Calculated gap between filled and empty levels and substitution energy of manganese-doped crystals

For 16 manganese-doped crystals, the gap between filled and empty levels and substitution energy were calculated with PBEsol, using the unnamed code. The values are given in the table below.

| crystal | crystal structure | defect | gap between filled and empty levels (eV) | substitution energy (eV) |
|---|---|---|---|---|
| CaF2 | fluorite | Mn-doped, cell of 24 atoms | 3.53 | 5.41 |
| Si2N2O | Cmc2_1 | Mn-doped, cell of 40 atoms | 0.38 | 4.49 |
| SiC | zinc blende | Mn-doped, cell of 32 atoms | 0.00 | 3.17 |
| MgSiN2 | Pna2_1 | Mn-doped, cell of 32 atoms | 1.97 | 2.24 |
| SiGe4 | I-4m2 | Mn-doped, cell of 30 atoms | 0.00 | 1.96 |
| Al2Ru | Fddd | Mn-doped, cell of 48 atoms | 0.00 | 1.70 |
| Ge3N4 | P6_3/m | Mn-doped, cell of 42 atoms | 0.03 | 1.30 |
| ZnS | zinc blende | Mn-doped, cell of 32 atoms | 1.71 | 0.79 |
| Zn2CdHgS4 | P3m1 | Mn-doped, cell of 32 atoms | 0.64 | 0.67 |
| Cu2AgPS4 | I-42m | Mn-doped, cell of 32 atoms | 0.25 | 0.59 |
| CdSiP2 | I-42d | Mn-doped, cell of 40 atoms | 0.81 | 0.55 |
| ZnO | zinc blende | Mn-doped, cell of 54 atoms | 0.00 | 0.50 |
| FeAs2 | Pnnm | Mn-doped, cell of 24 atoms | 0.00 | 0.36 |
| ScFeBi2O6 | R3 | Mn-doped, cell of 40 atoms | 0.04 | −0.96 |
| NiO | R-3m | Mn-doped, cell of 28 atoms | 0.41 | −1.42 |
| Li4Co3OF8 | Cm | Mn-doped, cell of 48 atoms | 0.14 | −1.48 |

No consistent connection is found between the substitution energy and the gap between filled and empty levels of the crystals listed. The substitution energy ranges from −1.48 eV for Mn-doped Li4Co3OF8 to 5.41 eV for Mn-doped CaF2. The mean substitution energy is 2.48 eV among the 5 crystals that contain silicon and 0.68 eV among those that do not. For the defect energies, neutral defects were assumed, and atoms were taken as exchanged with the pure elements.